**Computed mean nearest-neighbour distance and band gap of crystals of space group Cmmm**

We consider 8 crystals of space group Cmmm. Their mean nearest-neighbour distance and band gap were computed in SIESTA at the PBE+U level and are listed below. The mean atomic mass is not a result of the calculations. It follows directly from the formula.

```
crystal	mean nearest-neighbour distance (Å)	band gap (eV)	mean atomic mass (u)
SiGeO4	1.833	2.201	27.45
ZrSiO4	1.873	1.307	30.55
ZrGeO4	1.980	1.034	37.98
HfTi3O8	1.997	2.217	37.51
MnNiF4	2.045	3.309	31.60
ZrHfO4	2.106	3.476	55.62
Ba3Ti2SnO9	2.188	2.279	51.36
Ba3Zr2SnO9	2.280	3.131	57.14
```

The mean nearest-neighbour distance reaches its maximum for Ba3Zr2SnO9 and its minimum for SiGeO4. The two values are 2.280 Å and 1.833 Å. A trend is visible. Crystals with a larger mean nearest-neighbour distance mostly show a higher mean atomic mass. Compare MnNiF4 and ZrGeO4. The mean nearest-neighbour distance of MnNiF4 is larger, at 2.045 Å against 1.980 Å. Yet its mean atomic mass is lower: 31.60 u against 37.98 u.